# Calculated minimum direct gaps of crystals of three elements

The values below are minimum direct gaps of 16 crystals of three elements, computed with GLLB-SC as implemented in GPAW. Before these calculations, all structures had been relaxed with PBEsol. Values of mean atomic mass follow from each formula and are not outputs of the calculations.

| crystal | structure | mean atomic mass (u) | minimum direct gap (eV) |
|---|---|---|---|
| Cd4HgTe5 | P3m1 | 128.8 | 0.64 |
| RbInTe2 | I4/mcm | 113.9 | 2.31 |
| Sb4Te3Se3 | C2 | 110.7 | 0.92 |
| PdPtSe4 | P2_1/c | 102.9 | 1.21 |
| GaAlSb2 | R3m | 85.1 | 0.69 |
| SiGe2Sn | I-42d | 73.0 | 0.87 |
| KYSe2 | R-3m | 71.5 | 4.48 |
| Hf3SnO8 | I-42m | 65.2 | 6.46 |
| GaInP2 | P3m1 | 61.6 | 1.40 |
| Hf3SiO8 | R-3 | 57.6 | 6.86 |
| WSnO5 | Pmc2_1 | 54.6 | 4.91 |
| ScIn3O6 | R3 | 48.5 | 4.36 |
| CdSeO3 | Pnma | 47.9 | 5.40 |
| Zr4HfO10 | I4/m | 46.9 | 6.44 |
| SrCaO2 | P-6m2 | 39.9 | 6.57 |
| LiNbO2 | P6_3/mmc | 33.0 | 2.41 |

The minimum direct gap ranges from 0.64 eV for Cd4HgTe5 to 6.86 eV for Hf3SiO8. In this table, the mean atomic mass tends to fall as the minimum direct gap rises. Compare Hf3SnO8 and LiNbO2: the minimum direct gap is 6.46 eV for Hf3SnO8 and 2.41 eV for LiNbO2, yet the mean atomic mass of Hf3SnO8, 65.2 u, is higher than that of LiNbO2, 33.0 u.